Computed volume per atom and formation energy of selected crystals of two elements

Calculations with SevenNet-0 in SevenNet provided the volume per atom and formation energy of the 12 crystals of two elements in the table.

```
crystal    structure  volume per atom (Å³)  formation energy (eV/atom)
InNi         WC type                 16.33                      0.0391
Sn3Sb          I-42d                 29.05                      0.0249
OsSb2           Pnnm                 22.26                     -0.0342
MgPb            Pmma                 26.58                     -0.0452
MgSc       CsCl type                 23.35                     -0.0630
Fe13Ge3        Pm-3m                 11.79                     -0.1338
ScCd3       P6_3/mmc                 21.74                     -0.2298
Lu8Te          P-62m                 28.85                     -0.2589
GdCd2    cubic Laves                 24.80                     -0.2844
ThNi2    cubic Laves                 16.29                     -0.4044
TiCo       CsCl type                 13.21                     -0.4461
Ta2S5           Pmm2                 22.60                     -0.6953
```

Within this table, the volume per atom cannot be inferred from the formation energy. The two show no clear trend. InNi has the highest formation energy of all entries, 0.0391 eV/atom, while Ta2S5 has the lowest formation energy, -0.6953 eV/atom.